### Ionisation energy and electron affinity across films with (100) faces

The values below are calculated with PBE+D3(BJ) in VASP and cover the ionisation energy and electron affinity of 12 films with (100) faces. A relaxation with PBE provides the crystal structures used here.

```
crystal           crystal structure              film  ionisation energy (eV)  electron affinity (eV)
LaAgSO(100)                  P4/nmm            12.3 Å                    4.03                   2.888
CsNa2BO3(100)                  Pmmn            14.7 Å                    4.09                   2.060
SiSn(100)                      Pmma  10.5 Å, H-capped                    4.52                   3.675
Ga3Sb2As(100)                  Imm2             8.6 Å                    4.67                   3.973
AlCuH4(100)                    Cmmm             5.9 Å                    4.72                   4.096
AlGa2SbAs2(100)               I-4m2             6.3 Å                    4.78                   4.717
K4NaCl5(100)                   C2/m            19.1 Å                    4.79                   1.083
Al2GaAs3(100)                  Imm2            10.2 Å                    5.19                   4.354
Al3Ga2As3P2(100)               Imm2             6.0 Å                    5.35                   4.940
MgSiO3(100)                    C2/m            20.8 Å                    6.53                   3.384
SnO2(100)                    rutile            12.0 Å                    7.98                   6.653
SiGeO4(100)                    Cmmm            12.3 Å                    8.03                   5.454
```

In most cases, the crystal with the higher ionisation energy also has the larger electron affinity. K4NaCl5(100) departs from this trend: its ionisation energy is higher than that of SiSn(100) (4.79 eV against 4.52 eV), yet its electron affinity is smaller (1.083 eV against 3.675 eV). The largest electron affinity belongs to SnO2(100), with 6.653 eV. At the other end, the electron affinity of K4NaCl5(100) is smallest, with 1.083 eV. The electron affinity separates AlCuH4(100) (4.096 eV) clearly from K4NaCl5(100) (1.083 eV), even though their values of ionisation energy are nearly equal at 4.72 eV and 4.79 eV.